# Crystals that contain scandium: calculated minimum direct gaps

We calculated the minimum direct gaps of 12 crystals that contain scandium with WC, using SIESTA, and collect the results in the table below. All calculations were performed on structures that had previously been relaxed with LDA. Unlike the other columns, the mean atomic mass does not result from the calculations and is obtained from the formula alone.

```json
[
  {"crystal": "ScTaO4", "structure": "P-4m2", "mean atomic mass (u)": 48.3, "minimum direct gap (eV)": 2.92},
  {"crystal": "ScInN2", "structure": "C2/m", "mean atomic mass (u)": 46.9, "minimum direct gap (eV)": 1.43},
  {"crystal": "ScInN2", "structure": "Pna2_1", "mean atomic mass (u)": 46.9, "minimum direct gap (eV)": 2.38},
  {"crystal": "ScInN2", "structure": "R-3m", "mean atomic mass (u)": 46.9, "minimum direct gap (eV)": 2.73},
  {"crystal": "ScInN2", "structure": "I4_1/amd", "mean atomic mass (u)": 46.9, "minimum direct gap (eV)": 1.88},
  {"crystal": "Sc2InN3", "structure": "I4/mmm", "mean atomic mass (u)": 41.1, "minimum direct gap (eV)": 0.43},
  {"crystal": "ScAlGa2S6", "structure": "R3", "mean atomic mass (u)": 40.4, "minimum direct gap (eV)": 1.09},
  {"crystal": "ScGa2InO6", "structure": "R3", "mean atomic mass (u)": 39.5, "minimum direct gap (eV)": 3.17},
  {"crystal": "ScAlInN3", "structure": "C2/m", "mean atomic mass (u)": 38.1, "minimum direct gap (eV)": 2.55},
  {"crystal": "ScGa2N3", "structure": "P3m1", "mean atomic mass (u)": 37.7, "minimum direct gap (eV)": 2.41},
  {"crystal": "Sc2GaN3", "structure": "I4/mmm", "mean atomic mass (u)": 33.6, "minimum direct gap (eV)": 0.34},
  {"crystal": "ScAlO3", "structure": "R-3", "mean atomic mass (u)": 24.0, "minimum direct gap (eV)": 4.60}
]
```

The largest minimum direct gap in the table belongs to ScAlO3 (4.60 eV) and the smallest minimum direct gap to Sc2GaN3 (0.34 eV). No systematic correlation between the mean atomic mass and the minimum direct gap is apparent in these data. The 3 crystals that contain oxygen have a mean minimum direct gap of 3.56 eV, compared with 1.69 eV for the remaining crystals.